Below: volume per atom, effective electron mass and formation energy for 8 crystals of space group C2/m, as calculated with PBEsol in VASP 6.6.1. Unlike the other columns, the mean atomic mass followed directly from the formula.

| crystal | volume per atom (Å³) | electron mass (mₑ) | mean atomic mass (u) | formation energy (eV/atom) |
|---|---|---|---|---|
| Hf2Ge3O10 | 10.678 | 0.3 | 48.99 | -2.183 |
| ScAlCu2O4 | 11.290 | 0.7 | 32.88 | -2.247 |
| Na2CO3 | 11.439 | 0.6 | 17.66 | -1.794 |
| In2CoAg3O6 | 13.189 | 0.4 | 59.01 | -0.990 |
| Cd2Sn3O8 | 13.703 | 0.2 | 54.53 | -1.549 |
| Nb2Mn2O7 | 13.821 | 1.5 | 37.06 | -2.241 |
| Sc2Sn2O7 | 14.391 | 0.5 | 39.94 | -2.468 |
| Ba2LaAg5Se6 | 25.293 | 0.5 | 101.91 | -1.016 |

The table showed a tendency for the formation energy to be higher in crystals whose mean atomic mass was higher. Sc2Sn2O7 and Na2CO3 were one exception. Although Sc2Sn2O7 had the higher mean atomic mass (39.94 u, against 17.66 u for Na2CO3), its formation energy of -2.468 eV/atom was lower than the -1.794 eV/atom of Na2CO3. Of the crystals in the table, In2CoAg3O6 had the highest formation energy (-0.990 eV/atom) and Sc2Sn2O7 the lowest formation energy (-2.468 eV/atom).